## Calculated formation energy and Poisson's ratio of crystals of space group P4/mmm

The formation energy and Poisson's ratio reported here for 11 crystals of space group P4/mmm are calculated values. I obtained them with PBEsol, as implemented in VASP 6.6.1, and list them in the table.

| crystal | formation energy (eV/atom) | Poisson's ratio |
|---|---|---|
| Cd2AsH | 0.19 | 0.41 |
| CdCu | 0.05 | 0.38 |
| Hg4TeSe2S | -0.07 | 0.36 |
| Re3W | 0.22 | 0.35 |
| CdSnS2 | -0.48 | 0.31 |
| FePd | -0.03 | 0.30 |
| Li2InPTe | -0.48 | 0.29 |
| TiGa | -0.53 | 0.26 |
| SrCaO2 | -2.90 | 0.23 |
| HfWC2 | -0.45 | 0.23 |
| Ca2AsH | -0.92 | 0.21 |

As a rule, though not without exception, a crystal with a higher formation energy also has a higher Poisson's ratio here. I find a departure from this tendency in Re3W and CdCu. The formation energy is 0.22 eV/atom for Re3W and 0.05 eV/atom for CdCu, so it is higher for Re3W, yet the Poisson's ratio of Re3W, 0.35, is lower than the 0.38 of CdCu. I find the highest Poisson's ratio for Cd2AsH (0.41) and the lowest Poisson's ratio for Ca2AsH (0.21).